# Net spin moment per atom and band gap on the k-point mesh in crystals that contain tin

Calculated with PBE+U in VASP: net spin moment per atom and band gap on the k-point mesh of 12 crystals that contain tin. Gaps under 0.1 eV are given as zero. Unlike the other columns, the mean atomic mass needs no calculation. The formula fixes it.

```
crystal     structure  mean atomic mass (u)  net moment per atom (μB)  gap on the k-point mesh (eV)
NaCrSnO4         Imma                 36.81                       0.0                           2.4
CsNiSnF7         Cmcm                 44.33                       0.2                           3.6
GdV6Sn4Pb2     P6/mmm                104.01                       0.5                           0.0
Gd3Co6Sn5        Immm                101.35                       1.2                           0.0
Ni2Sn2O7        Fd-3m                 42.44                       0.2                           0.0
GdIrSn           Pnma                156.06                       2.4                           0.0
La3VSnO8         Cmcm                 54.95                       0.0                           2.2
Li3Fe4SnO8        P-1                 30.68                       0.1                           1.6
Rb2NiSn2O6     C222_1                 51.19                       0.2                           1.5
GdCu2Sn2       P4/nmm                104.35                       0.0                           0.0
Ni2Sn3O8           C2                 46.27                       0.0                           0.6
Eu2SnO4      P4_2/ncm                 69.52                       2.0                           0.3
```

Of the crystals listed, 4 contain gadolinium. For them the band gap on the k-point mesh averages 0.0 eV. The remaining crystals average 1.5 eV. Crystals with a higher mean atomic mass mostly have a smaller band gap on the k-point mesh. The tendency does not always hold. For La3VSnO8, the mean atomic mass is higher than for Ni2Sn2O7 (54.95 u against 42.44 u), and still its band gap on the k-point mesh is larger (2.2 eV against 0.0 eV).